Table of maximum zone-centre phonon frequency without LO shift and density: crystals of space group Imm2 that contain arsenic

This table holds calculated maximum zone-centre phonon frequency without LO shift and density for 13 crystals of space group Imm2 that contain arsenic. The calculations were done in VASP at the r2SCAN level.

| crystal | max. phonon at Γ, no LO shift (cm⁻¹) | density (g/cm³) |
|---|---|---|
| Al3AsP2 | 437.7 | 2.84 |
| Al3SbAsP | 409.6 | 3.55 |
| Al2InAsP2 | 434.6 | 3.71 |
| Ga3AsP2 | 376.6 | 4.56 |
| Al3BiAs2 | 353.1 | 4.76 |
| AlGa2SbAs2 | 362.1 | 4.88 |
| In3AsP2 | 326.0 | 5.00 |
| Ga3SbAsP | 338.6 | 5.08 |
| GaIn2As2P | 323.1 | 5.20 |
| GaB2As3 | 645.7 | 5.35 |
| Ga3SbAs2 | 261.9 | 5.40 |
| GaIn2SbAs2 | 247.6 | 5.53 |
| TaNbAs2 | 265.4 | 10.06 |

The density ranges from 2.84 g/cm³ for Al3AsP2 to 10.06 g/cm³ for TaNbAs2. If one sorts the crystals by maximum zone-centre phonon frequency without LO shift, the density mostly moves the other way: a higher maximum zone-centre phonon frequency without LO shift tends to come with a lower density. One exception is GaB2As3. Its maximum zone-centre phonon frequency without LO shift is higher than that of Al3BiAs2 (645.7 cm⁻¹ against 353.1 cm⁻¹), and still its density, at 5.35 g/cm³, is higher than that of Al3BiAs2, at 4.76 g/cm³. Two crystals of nearly equal maximum zone-centre phonon frequency without LO shift, Ga3SbAs2 at 261.9 cm⁻¹ and TaNbAs2 at 265.4 cm⁻¹, have a clearly different density, namely 5.40 g/cm³ and 10.06 g/cm³.